Calculated volume per atom, band gap, minimum optical phonon frequency and maximum zone-centre phonon frequency without LO shift for crystals that contain lutetium

For 6 crystals that contain lutetium, the volume per atom, band gap, minimum optical phonon frequency and maximum zone-centre phonon frequency without LO shift were calculated with PBE+D3(BJ) in the unnamed code and collected in the table below.

| crystal | structure | volume per atom (Å³) | band gap (eV) | min. optical phonon at Γ (cm⁻¹) | max. phonon at Γ, no LO shift (cm⁻¹) |
|---|---|---|---|---|---|
| Lu2PBrCl2 | P2/m | 30.25 | 1.8 | -52.9 | 373.70 |
| Lu2SeS2 | P-3m1 | 30.16 | 1.5 | -39.3 | 293.10 |
| LuYCl6 | C2 | 29.49 | 4.6 | 49.0 | 262.13 |
| LuTlAsCl | R3m | 28.03 | 1.7 | 52.9 | 193.68 |
| LuNbSe4 | P-6m2 | 23.30 | 0.0 | 13.8 | 265.74 |
| LuBiS2O | P4/nmm | 20.67 | 0.8 | 23.8 | 522.14 |

- Lu2PBrCl2 showed the largest volume per atom in the table (30.25 Å³), while the smallest volume per atom, 20.67 Å³, was found for LuBiS2O.
- Crystals with a larger band gap tended to have a larger volume per atom as well.
- The tendency did not hold for LuYCl6 and Lu2PBrCl2. With a larger band gap (4.6 eV against 1.8 eV), LuYCl6 nevertheless had the smaller volume per atom of the two (29.49 Å³ against 30.25 Å³).
- Taken separately, the 3 crystals that contain chlorine averaged 29.26 Å³ in volume per atom, while the others averaged 24.71 Å³.

Where the table gave a negative phonon frequency, that frequency was imaginary, and the structure was therefore not stable in this form. Calculations of this kind did not show whether all of these crystals can be made, and some of them exist only on paper.